### Table of crystals of space group P-43m with their lattice parameter a and refractive index

Calculations with r2SCAN+D3(BJ)-ATM, run in the unnamed plane-wave code, provide the lattice parameter a and refractive index of the 7 crystals of space group P-43m in the table below.

| crystal | a (Å) | long-wavelength refractive index |
|---|---|---|
| NbCu3Se4 | 5.62 | 2.7 |
| VCu3S4 | 5.34 | 2.6 |
| NbCu3S4 | 5.45 | 2.5 |
| TaCu3S4 | 5.45 | 2.4 |
| Mg3ZnTe4 | 6.35 | 2.4 |
| Zn3CdS4 | 5.49 | 2.3 |
| Zn3BeS4 | 5.24 | 2.3 |

We find no clear pattern between the refractive index and the lattice parameter a in these crystals.